Calculated minimum direct gaps for crystals that contain platinum

The table below lists the minimum direct gaps of 7 crystals that contain platinum, which I calculated with PBE0@PBE in GPAW 26.7.0. The structures were relaxed beforehand with rev-vdW-DF2, not with the method used here. I did not calculate the mean atomic mass. It is fixed by the formula of each crystal.

```
crystal    structure  minimum direct gap (eV)  mean atomic mass (u)
PdPtSe4       P2_1/c                     1.94                102.90
PtGeO2          P4mm                     2.53                 74.93
PtSn3Se8        C2/m                     2.04                 98.58
PtSnS4          C2/m                     2.65                 73.67
PdPtSe2S2        P-1                     2.26                 87.26
PdPtS4        P2_1/c                     2.59                 71.62
PtI2          P2_1/c                     2.43                149.63
```

As a rule in this table, a larger minimum direct gap goes together with a lower mean atomic mass. PtI2 and PtSn3Se8 go against this. PtI2 has the larger minimum direct gap of the two, 2.43 eV compared with 2.04 eV, but its mean atomic mass, 149.63 u, is higher than the 98.58 u of PtSn3Se8. Of all entries, PtSnS4 comes out with the largest minimum direct gap (2.65 eV). The smallest minimum direct gap is that of PdPtSe4, at 1.94 eV.